Here are 7 films that contain antimony with their net spin moment per atom, work function and mean nearest-neighbour distance. Every value comes from a PBEsol calculation in Quantum ESPRESSO 7.5.

```json
[
  {"crystal": "CrPdSbP(10-10)", "crystal structure": "–", "film": "7 Å, P at the surface", "net moment per atom (μB)": 0.64, "work function (eV)": 4.924, "mean nearest-neighbour distance (Å)": 2.4936},
  {"crystal": "CrPdSbAs(10-10)", "crystal structure": "–", "film": "7 Å, As at the surface", "net moment per atom (μB)": 0.70, "work function (eV)": 4.859, "mean nearest-neighbour distance (Å)": 2.5593},
  {"crystal": "CrPdSb2(10-10)", "crystal structure": "–", "film": "7 Å, Sb at the surface", "net moment per atom (μB)": 0.77, "work function (eV)": 4.733, "mean nearest-neighbour distance (Å)": 2.6719},
  {"crystal": "MnSb(10-10)", "crystal structure": "NiAs type", "film": "13.8 Å", "net moment per atom (μB)": 1.57, "work function (eV)": 4.621, "mean nearest-neighbour distance (Å)": 2.6738},
  {"crystal": "CrPdSiSb(10-10)", "crystal structure": "–", "film": "7 Å, Si at the surface", "net moment per atom (μB)": 0.79, "work function (eV)": 4.497, "mean nearest-neighbour distance (Å)": 2.5154},
  {"crystal": "Cr2SbTe(11-20)", "crystal structure": "P-6m2", "film": "8.0 Å", "net moment per atom (μB)": 1.62, "work function (eV)": 4.457, "mean nearest-neighbour distance (Å)": 2.6661},
  {"crystal": "BaMn2SbP(101)", "crystal structure": "–", "film": "7 Å, Sb at the surface", "net moment per atom (μB)": 0.90, "work function (eV)": 4.302, "mean nearest-neighbour distance (Å)": 2.4789}
]
```

Crystals with a larger net spin moment per atom tend to have a smaller work function, though not in every case. MnSb(10-10) breaks this: its net spin moment per atom is larger than that of CrPdSiSb(10-10), 1.57 μB against 0.79 μB, yet its work function is larger, 4.621 eV against 4.497 eV. Looking at net spin moment per atom, the range runs from 0.64 μB for CrPdSbP(10-10) up to 1.62 μB for Cr2SbTe(11-20).